Calculated gap between filled and empty levels and maximum atomic spin moment of point defects in crystals that contain aluminium

This table contains 8 point defects in crystals that contain aluminium together with their gap between filled and empty levels and maximum atomic spin moment, each calculated with HSE06 as implemented in the unnamed plane-wave code. Prior to these calculations, the crystal structures were relaxed with PBE.

```
crystal      crystal structure                                      defect  gap between filled and empty levels (eV)  max. spin moment of an atom (μB)
ScAlIn2N4                P-42m                                      25% Cd                                     0.000                              0.20
AlGaIn2O6                P-6m2                  Zn-doped, cell of 30 atoms                                     0.000                              0.12
Ba2TaAlO6               P4/mmm                Ba vacancy, cell of 39 atoms                                     0.000                              0.30
TaAlN2O                     Cc                Al vacancy, cell of 39 atoms                                     0.504                              0.58
GaAlP2                  Pmn2_1                Al vacancy, cell of 31 atoms                                     0.515                              0.32
AlGaIn2N4                   Pm                Al vacancy, cell of 31 atoms                                     0.528                              0.56
InAlN2                      Cm                   C-doped, cell of 36 atoms                                     1.006                              0.41
Al2Ga3In3N8                 Cm  Ga vacancy (site 2 of 3), cell of 31 atoms                                     1.044                              0.59
```

With some exceptions, the crystals with a larger maximum atomic spin moment are also those with a larger gap between filled and empty levels. One deviation concerns the Al vacancy in TaAlN2O and C-doped InAlN2: with 0.58 μB against 0.41 μB, the Al vacancy in TaAlN2O has the larger maximum atomic spin moment, yet its gap between filled and empty levels, 0.504 eV, is smaller than the 1.006 eV of C-doped InAlN2. Grouping the table by whether the crystals contain oxygen gives a mean gap between filled and empty levels of 0.168 eV for those 3 crystals and 0.619 eV for the others. The Al vacancy in TaAlN2O and the Ga vacancy in Al2Ga3In3N8 have nearly the same maximum atomic spin moment (0.58 μB and 0.59 μB) but clearly different values of gap between filled and empty levels (0.504 eV and 1.044 eV).